Listing of maximum zone-centre phonon frequency without LO shift, density and minimum optical phonon frequency for crystals that contain barium

We calculate maximum zone-centre phonon frequency without LO shift, density and minimum optical phonon frequency for 15 crystals that contain barium with SevenNet-0, using SevenNet, and list them below. Unlike the other values, the mean atomic mass follows directly from the formula.

```
crystal,structure,"max. phonon at Γ, no LO shift (cm⁻¹)",density (g/cm³),min. optical phonon at Γ (cm⁻¹),mean atomic mass (u)
Ba3Ti2SnO9,P-3m1,714.72,6.26,-106.45,51.36
Ba2CaTi3O9,P4/mmm,784.32,5.26,-188.46,40.16
Ba4MgCdSn2,R-3m,105.75,4.91,27.78,115.43
BaHfTi2O6,I-42m,572.23,6.97,-202.05,50.75
BaSrHf2O6,I-42m,787.70,7.82,-27.53,67.79
BaAl2Pb3Bi2O12,I4mm,700.90,8.52,-134.12,71.14
BaGa2,P6/mmm,148.24,5.15,51.42,92.26
BaZrTiSnO6,P4mm,800.40,5.59,-129.57,49.11
BaSrZr2O6,R3m,798.99,5.52,-125.13,50.34
BaZr2GeO6,Pmm2,653.92,5.38,-172.76,48.84
BaSbBr,Fmmm,191.96,4.83,-29.50,113.00
BaZrO3,I4/mcm,777.30,5.96,11.82,55.31
BaPbH6,R-3m,1483.86,5.27,-56.95,43.82
BaMnIrAs2,I-4m2,207.30,8.11,55.20,106.87
BaRu2SnO6,Imm2,596.13,6.93,87.99,55.42
```

Of all entries, BaPbH6 has the highest maximum zone-centre phonon frequency without LO shift, 1483.86 cm⁻¹, and Ba4MgCdSn2 the lowest, 105.75 cm⁻¹. Sorting by mean atomic mass roughly reverses the order by maximum zone-centre phonon frequency without LO shift: the higher the mean atomic mass, the lower the maximum zone-centre phonon frequency without LO shift, on the whole. Compare BaSrHf2O6 with BaZr2GeO6: the mean atomic mass of BaSrHf2O6 is higher at 67.79 u (against 48.84 u), but its maximum zone-centre phonon frequency without LO shift of 787.70 cm⁻¹ is higher than the 653.92 cm⁻¹ of BaZr2GeO6. Another case: BaAl2Pb3Bi2O12 shows a higher mean atomic mass than BaHfTi2O6 does (71.14 u and 50.75 u), and still its maximum zone-centre phonon frequency without LO shift, at 700.90 cm⁻¹, is higher than the 572.23 cm⁻¹ of BaHfTi2O6. The table lists imaginary frequencies as negative numbers. Where one appears, the structure is not stable in this form.